Calculated minimum direct gaps of crystals of three elements

This table collects calculated minimum direct gaps for 10 crystals of three elements. The calculations were carried out in FLEUR with revPBE. All structures had first been relaxed with r2SCAN, and these relaxed structures were then used for the calculations. The mean atomic mass was not calculated but simply worked out from each formula.

| crystal | structure | minimum direct gap (eV) | mean atomic mass (u) |
|---|---|---|---|
| AlB2N3 | Cmc2_1 | 4.675 | 15 |
| K2IBr | P4/mmm | 4.393 | 71 |
| ZrHf2O6 | I4/mmm | 3.707 | 60 |
| Sr2ZrO4 | I4/mmm | 3.399 | 47 |
| YNbO4 | Cmmm | 2.526 | 41 |
| Ag2IBr | P4/mmm | 2.439 | 106 |
| MgZnO2 | Cmmm | 2.227 | 30 |
| ZrGeO4 | Pmn2_1 | 2.094 | 38 |
| CuBiF4 | R-3m | 0.964 | 58 |
| TiSi2C3 | P3m1 | 0.685 | 23 |

Knowing the mean atomic mass of a crystal in this table does not say much about its minimum direct gap.